## Table of density and basal-plane product of resistivity and mean free path for crystals of space group I4/mmm

Values of density and basal-plane product of resistivity and mean free path for 9 crystals of space group I4/mmm are given below. They were computed with GPAW 26.7.0 using PBEsol.

```json
[
  {"crystal": "Hf2Au", "density (g/cm³)": 15.4, "basal-plane product of resistivity and mean free path (×10⁻¹⁶ Ω m²)": 18.935},
  {"crystal": "Ta2V", "density (g/cm³)": 14.1, "basal-plane product of resistivity and mean free path (×10⁻¹⁶ Ω m²)": 4.215},
  {"crystal": "Cu2Pd", "density (g/cm³)": 10.3, "basal-plane product of resistivity and mean free path (×10⁻¹⁶ Ω m²)": 10.575},
  {"crystal": "NiMo2", "density (g/cm³)": 10.0, "basal-plane product of resistivity and mean free path (×10⁻¹⁶ Ω m²)": 10.312},
  {"crystal": "V2Sn", "density (g/cm³)": 7.9, "basal-plane product of resistivity and mean free path (×10⁻¹⁶ Ω m²)": 12.927},
  {"crystal": "BaRh2As2", "density (g/cm³)": 7.8, "basal-plane product of resistivity and mean free path (×10⁻¹⁶ Ω m²)": 14.249},
  {"crystal": "LaCu2Ge2", "density (g/cm³)": 7.7, "basal-plane product of resistivity and mean free path (×10⁻¹⁶ Ω m²)": 16.474},
  {"crystal": "LaNi2B2C", "density (g/cm³)": 7.0, "basal-plane product of resistivity and mean free path (×10⁻¹⁶ Ω m²)": 9.945},
  {"crystal": "TiH2", "density (g/cm³)": 4.0, "basal-plane product of resistivity and mean free path (×10⁻¹⁶ Ω m²)": 15.812}
]
```

There is no evident relation between basal-plane product of resistivity and mean free path and density among these crystals. Among the crystals listed, basal-plane product of resistivity and mean free path is largest for Hf2Au and smallest for Ta2V, with 18.935 ×10⁻¹⁶ Ω m² and 4.215 ×10⁻¹⁶ Ω m² respectively.